Crystals of space group P-6m2 compared by density and lattice parameter a

We calculate the density and lattice parameter a of 7 crystals of space group P-6m2 with PBE+D3, using GPAW, and collect the results in the table below. The mean atomic mass is fixed by the formula and needs no calculation.

```json
[
  {"crystal": "GaInTe2", "density (g/cm³)": 5.464, "a (Å)": 4.24, "mean atomic mass (u)": 110},
  {"crystal": "GaInSe2", "density (g/cm³)": 5.189, "a (Å)": 3.93, "mean atomic mass (u)": 86},
  {"crystal": "InSe", "density (g/cm³)": 5.399, "a (Å)": 4.06, "mean atomic mass (u)": 97},
  {"crystal": "AlBN2", "density (g/cm³)": 2.184, "a (Å)": 2.88, "mean atomic mass (u)": 16},
  {"crystal": "B2PN", "density (g/cm³)": 2.203, "a (Å)": 2.92, "mean atomic mass (u)": 17},
  {"crystal": "GaInSeS", "density (g/cm³)": 4.753, "a (Å)": 3.84, "mean atomic mass (u)": 74},
  {"crystal": "GaInS2", "density (g/cm³)": 4.233, "a (Å)": 3.76, "mean atomic mass (u)": 62}
]
```

The order by lattice parameter a matches the order by density for every crystal in the table. With 5.464 g/cm³, GaInTe2 tops the table in density, and AlBN2 comes last with 2.184 g/cm³. In the series GaInS2 4.233 g/cm³, GaInSe2 5.189 g/cm³, GaInTe2 5.464 g/cm³, where only one element moves down its group, the density rises at every step. Separating the 4 crystals that contain gallium from the rest gives mean values of density of 4.910 g/cm³ and 3.262 g/cm³, respectively.